This section reports the shear modulus and minimum optical phonon frequency of 16 crystals of space group Amm2. The values were computed at the SevenNet-l3i5 level using SevenNet.

| crystal | shear modulus (GPa) | min. optical phonon at Γ (cm⁻¹) |
|---|---|---|
| W2Si3Ge | 95.93 | 64.5 |
| K2NbSbO6 | 90.41 | 111.0 |
| Co5Ir | 83.92 | 54.9 |
| Co4NiRu3 | 79.02 | 33.8 |
| HfTi4Ta5Si6 | 73.76 | 60.5 |
| Ta2MoCN2 | 73.51 | 28.3 |
| ScNbSi4 | 60.93 | 135.8 |
| Co2NiPt | 58.75 | 45.3 |
| ZrHf3N2 | 57.36 | 36.4 |
| Ti3CoPd2Ge3 | 52.00 | 77.8 |
| Cr3Fe3Sn2 | 43.90 | 47.7 |
| Y2V2AlSb | 40.48 | 76.1 |
| CsB3C5 | 35.24 | 52.8 |
| TiSnPb2O6 | 28.50 | 42.9 |
| Al4SbAs3 | 28.38 | 64.9 |
| Cu5AgSn2 | 19.36 | 42.9 |

The minimum optical phonon frequency ranges from 28.3 cm⁻¹ for Ta2MoCN2 to 135.8 cm⁻¹ for ScNbSi4. There is no discernible relation between the minimum optical phonon frequency and the shear modulus in these data. The minimum optical phonon frequency hardly separates W2Si3Ge (64.5 cm⁻¹) from Al4SbAs3 (64.9 cm⁻¹). The shear modulus does, with 95.93 GPa against 28.38 GPa. A mean minimum optical phonon frequency of 86.9 cm⁻¹ is found for the 3 crystals that contain silicon. The rest of the table gives a mean of 55.0 cm⁻¹.